Computed work function, mean nearest-neighbour distance, density of states near the Fermi level and surface energy for a set of films that contain titanium

Here we look at 15 films that contain titanium. For each of them the table gives the work function, mean nearest-neighbour distance, density of states near the Fermi level and surface energy, calculated with PBEsol in GPAW 26.7.0.

| crystal | crystal structure | film | work function (eV) | mean nearest-neighbour distance (Å) | DOS within 0.2 eV of the Fermi level (states/eV per atom) | surface energy (J/m²) |
|---|---|---|---|---|---|---|
| TiNbSi3Ge(100) | C2 | 6.3 Å | 4.35 | 2.563 | 0.601 | 2.09 |
| TiS(11-20) | WC type | 11.3 Å | 3.62 | 2.423 | 0.828 | 1.99 |
| HfTiN2(110) | P4/mmm | 6.6 Å | 2.50 | 2.124 | 0.414 | 1.54 |
| TiAl2Cu(110) | P4/mmm | 4.0 Å | 4.08 | 2.560 | 0.974 | 1.60 |
| HfTiCrN3(010) | Imm2 | 6.5 Å | 3.06 | 2.076 | 0.352 | 1.40 |
| TiNbSi4(100) | Amm2 | 7.0 Å | 4.61 | 2.470 | 0.502 | 2.05 |
| MgTi(110) | CsCl type | 7.1 Å | 4.21 | 2.791 | 1.713 | 1.53 |
| TiTa(100) | Cmmm | 9.7 Å | 3.57 | 2.737 | 1.537 | 2.23 |
| TiAlCoCu(110) | Pmm2 | 4.4 Å | 4.60 | 2.389 | 1.011 | 1.72 |
| TiRh(11-20) | R-3m | 8.8 Å | 3.94 | 2.552 | 1.080 | 2.00 |
| TiTaC(11-20) | R3m | 7.7 Å | 3.41 | 2.076 | 0.910 | 3.48 |
| TiMnGa2(110) | Pmmm | 4.4 Å | 4.51 | 2.636 | 0.972 | 1.54 |
| TiSiGe(001) | C2/c | 6.5 Å | 4.01 | 2.572 | 0.952 | 1.92 |
| TiCoSi(010) | Pnma | 5.5 Å | 4.56 | 2.349 | 0.757 | 2.74 |
| Ti2SiGe(11-20) | P-6m2 | 5.2 Å | 3.88 | 2.512 | 0.918 | 1.81 |

A similar density of states near the Fermi level does not mean a similar mean nearest-neighbour distance. TiTaC(11-20) (0.910 states/eV per atom) and Ti2SiGe(11-20) (0.918 states/eV per atom) show this, with mean nearest-neighbour distances of 2.076 Å and 2.512 Å. Crystals with a higher density of states near the Fermi level tend to have a larger mean nearest-neighbour distance as well. The tendency is not without exceptions. Compare TiAlCoCu(110) with TiNbSi3Ge(100): the density of states near the Fermi level of TiAlCoCu(110), 1.011 states/eV per atom, is higher than the 0.601 states/eV per atom of TiNbSi3Ge(100), and yet the mean nearest-neighbour distance of TiAlCoCu(110), 2.389 Å, is smaller than that of TiNbSi3Ge(100), 2.563 Å.